None of the numbers below were measured. The band gaps of these 6 crystals of space group P3m1 were calculated with RPBE+D3 in VASP 6.6.1. The atomic positions and cell shapes come from an earlier relaxation with PBE+D3(BJ). The mean atomic mass is not a calculated result. It follows directly from each crystal's formula. One caution applies here. Whether every one of these crystals can be made is not something such calculations reveal, and some are known only on paper.

```
crystal      mean atomic mass (u)  band gap (eV)
Ga2Au2Se3S                    100           0.00
Sn2TeSeS2                      85           0.00
Ga2In2Se3S                     80           0.71
SnSeS                          77           0.83
Ga6In2Se5S3                    71           0.88
Ga2SeS                         63           1.25
```

Look down the table and a trend appears: crystals whose mean atomic mass is higher usually have a band gap that is smaller.